For 16 crystals that contain hafnium we calculated the band gaps with PBEsol in GPAW, and the table collects the results. The crystal structures were relaxed beforehand with LDA, and these calculations start from those structures. We didn't compute the mean atomic mass. It is set by the formula of each crystal.

| crystal | mean atomic mass (u) | band gap (eV) |
|---|---|---|
| HfTa3Si4 (Pm) | 104 | 0.0 |
| Hf2Ge2SeS (P4mm) | 102 | 0.0 |
| HfSiSnC (P3m1) | 84 | 0.0 |
| SrHfGa10Co2 (Pmmm) | 77 | 0.0 |
| SrHfGa10Fe2 (Pmmm) | 77 | 0.0 |
| HfMoN2 (P-6m2) | 76 | 0.0 |
| HfO2 (fluorite) | 70 | 3.8 |
| Hf2GeN4 (P2_1/m) | 69 | 1.6 |
| Hf3Ti2MoN6 (P-62m) | 68 | 0.0 |
| Hf3TiO8 (Pmm2) | 59 | 2.7 |
| ZrHfO4 (Cmmm) | 56 | 3.7 |
| HfGeO4 (Cmmm) | 53 | 1.7 |
| ZrHfGe2O6 (P4/mmm) | 51 | 1.4 |
| Zr2HfO6 (Immm) | 51 | 3.4 |
| HfTiO4 (I-4m2) | 48 | 2.3 |
| Hf2TiSiO8 (I-4m2) | 47 | 3.9 |

HfO2 and Hf2GeN4 have nearly the same mean atomic mass, 70 u and 69 u, but their band gap differs clearly: 3.8 eV against 1.6 eV. As a rough pattern, crystals with a higher mean atomic mass tend to have a smaller band gap, though not every pair follows it. HfO2 and ZrHfGe2O6 go against the trend. HfO2 has the higher mean atomic mass of the two (70 u versus 51 u), but its band gap of 3.8 eV is larger than the 1.4 eV we get for ZrHfGe2O6. Group the crystals into those that contain oxygen, 8 of them, and the others. The mean band gap is 2.9 eV for the first group and 0.2 eV for the second.